The following table covers 14 crystals of space group Cc and gives their Debye temperature and shear modulus as calculated with PET-OMat-S in UPET.

| crystal | elastic Debye temperature (K) | shear modulus (GPa) |
|---|---|---|
| In2AuSb3 | 81.1 | 3.85 |
| InAuSn3 | 130.6 | 11.23 |
| Au2SiS3 | 167.5 | 12.38 |
| InAgSeS | 192.3 | 15.23 |
| AlGaS3 | 326.3 | 22.39 |
| Al3Sb2As | 308.2 | 31.71 |
| NbInBi | 229.1 | 38.02 |
| NbAlBi | 260.0 | 39.61 |
| NbGaBi | 250.4 | 41.64 |
| Ni2BC | 420.7 | 45.38 |
| NbSnBi | 254.0 | 47.40 |
| Mg2VAlO6 | 576.3 | 48.80 |
| HfGe2N4 | 499.4 | 89.94 |
| Ge2SiN4 | 721.0 | 116.12 |

Crystals with a higher shear modulus mostly have a higher Debye temperature as well. One exception is NbGaBi compared with AlGaS3. Its shear modulus is higher (41.64 GPa against 22.39 GPa), while its Debye temperature is lower (250.4 K against 326.3 K). At 116.12 GPa, the shear modulus of Ge2SiN4 is the highest in the set. In2AuSb3 has the lowest, 3.85 GPa.